Listed here are 9 crystals that contain strontium together with their band gap and density, as calculated in GPAW at the PBE level.

```
crystal,structure,band gap (eV),density (g/cm³)
Sr3HfF10,Pmmm,5.08,5.4
CsSrICl2,P4mm,4.42,3.2
SrCaZr2O6,P4/mmm,3.31,4.7
SrCaTi2O6,Fm-3m,1.87,4.4
K5Sr2Sb3,I4/mmm,0.50,2.9
Sr2LaTaO6,P4/mmm,0.00,5.9
BaSrRu2O6,Imm2,0.00,6.8
Sr2CoIrO6,I4/m,0.00,7.0
Sr3PbO,Pm-3m,0.00,5.7
```

The highest density here belongs to Sr2CoIrO6 (7.0 g/cm³), and the lowest to K5Sr2Sb3 (2.9 g/cm³). On the whole, the density tends to be lower where the band gap is larger. Compare Sr3HfF10 and K5Sr2Sb3: the band gap is larger for Sr3HfF10 (5.08 eV as opposed to 0.50 eV), yet the density of Sr3HfF10 is higher, at 5.4 g/cm³ against 2.9 g/cm³. Crystals that contain oxygen, of which there are 6, have a mean density of 5.8 g/cm³. The rest average 3.8 g/cm³. PBE tends to give band gaps below the measured values.